**Crystals that contain manganese: elastic constant C44, elastic constant C11 and minimum optical phonon frequency**

Each row of the table is one of 7 crystals that contain manganese, and the columns give the elastic constant C44, elastic constant C11 and minimum optical phonon frequency. These numbers were not measured but calculated, with PET-OMat-S in UPET.

```
crystal,structure,C44 (GPa),C11 (GPa),min. optical phonon at Γ (cm⁻¹)
Mn6AlBSb,P-6,74.7,166.17,98.57
MnFe2Pd3,P4/mmm,87.0,221.91,78.66
TaMnAlRh,F-43m,114.3,373.88,174.86
MnFe2Pd5Pt2,P4mm,86.9,93.62,42.50
YMnAl,P4/nmm,20.3,105.91,98.41
VMnN,I4_1md,63.2,354.27,135.32
Mn3Cu2PtSb3,P3m1,27.0,126.96,45.83
```

As a rule, crystals with a higher elastic constant C11 also have a higher minimum optical phonon frequency, though the rule does not hold in every case. MnFe2Pd3 does not follow this pattern. Its elastic constant C11 of 221.91 GPa is higher than the 166.17 GPa of Mn6AlBSb, yet its minimum optical phonon frequency, 78.66 cm⁻¹, is lower than that of Mn6AlBSb (98.57 cm⁻¹). On average, the minimum optical phonon frequency is 123.95 cm⁻¹ for the 3 crystals that contain aluminium and 75.58 cm⁻¹ for all the others. Of all the crystals in the table, TaMnAlRh has the highest minimum optical phonon frequency, at 174.86 cm⁻¹, and MnFe2Pd5Pt2 has the lowest minimum optical phonon frequency, at 42.50 cm⁻¹.